Calculated values of densities of states near the Fermi level across crystals that contain oxygen

Using VASP 6.6.1 at the PBEsol+U level, we calculated the densities of states near the Fermi level of 18 crystals that contain oxygen. The results are tabulated below. These calculations start from structures that had already been relaxed with PBEsol. The calculations do not produce the mean atomic mass, which is determined by the formula of each crystal.

```
crystal           structure  DOS within 0.2 eV of the Fermi level (states/eV per atom)  mean atomic mass (u)
Ba2NbFeO6            P4/mmm                                                       0.04                    52
Sr2VAlO6             P4/mmm                                                       0.08                    35
CuHgPb2O4            P4/mmm                                                       0.10                    93
Ba2CuO3                Immm                                                       0.12                    64
Ba2TiNbO6            P4/mmm                                                       0.20                    51
Ba2TiTaO6            P4/mmm                                                       0.21                    60
Sr2TiNbO6            P4/mmm                                                       0.22                    41
WO2                P4_2/mnm                                                       0.25                    72
Mg4CuO5              I4/mmm                                                       0.28                    24
TiIrO4                 Cmmm                                                       0.38                    51
Ti2CO                  R-3m                                                       0.40                    31
CoPdSeO                 R3m                                                       0.44                    65
TiBiO3     cubic perovskite                                                       0.45                    61
La2VCrO6                R-3                                                       0.47                    48
V2CdSnO6                 R3                                                       0.50                    43
SrCoO3     cubic perovskite                                                       0.55                    39
TiRuO4                 Cmmm                                                       0.56                    35
LaFeAsO              P4/nmm                                                       0.56                    71
```

Within this set, knowing the density of states near the Fermi level of a crystal says little about its mean atomic mass.